# Band gaps of crystals of two elements

This entry gives band gaps for 9 crystals of two elements. The values come from PBE0 calculations in VASP 6.6.1. Structures were relaxed with LDA before these calculations. Mean atomic mass does not depend on the calculations. The formula fixes it.

<table>
<tr><th>crystal</th><th>structure</th><th>band gap (eV)</th><th>mean atomic mass (u)</th></tr>
<tr><td>BN</td><td>wurtzite</td><td>7.26</td><td>12.4</td></tr>
<tr><td>ZrO2</td><td>I4_1/amd</td><td>6.40</td><td>41.1</td></tr>
<tr><td>CrCl2</td><td>Pnn2</td><td>3.43</td><td>41.0</td></tr>
<tr><td>AlN</td><td>wurtzite</td><td>6.46</td><td>20.5</td></tr>
<tr><td>Si2Ge</td><td>P3m1</td><td>1.74</td><td>42.9</td></tr>
<tr><td>CO2</td><td>rutile</td><td>2.85</td><td>14.7</td></tr>
<tr><td>GaSb</td><td>zinc blende</td><td>1.77</td><td>95.7</td></tr>
<tr><td>GaN</td><td>wurtzite</td><td>4.13</td><td>41.9</td></tr>
<tr><td>PdCl2</td><td>rutile</td><td>0.00</td><td>59.1</td></tr>
</table>

The band gap of BN is 7.26 eV, the largest here. The band gap of PdCl2 is 0.00 eV, the smallest here. There is a tendency here. Crystals with a larger band gap usually have a lower mean atomic mass.

An example that breaks the trend is ZrO2, whose band gap of 6.40 eV is larger than the 2.85 eV of CO2, but whose mean atomic mass of 41.1 u is higher than the 14.7 u of CO2. For BN 7.26 eV, AlN 6.46 eV, GaN 4.13 eV, only one element differs, going down its group. Each step lowers the band gap. Split the table by whether the crystals contain nitrogen. The 3 that do have a mean band gap of 5.95 eV. The others average 2.70 eV.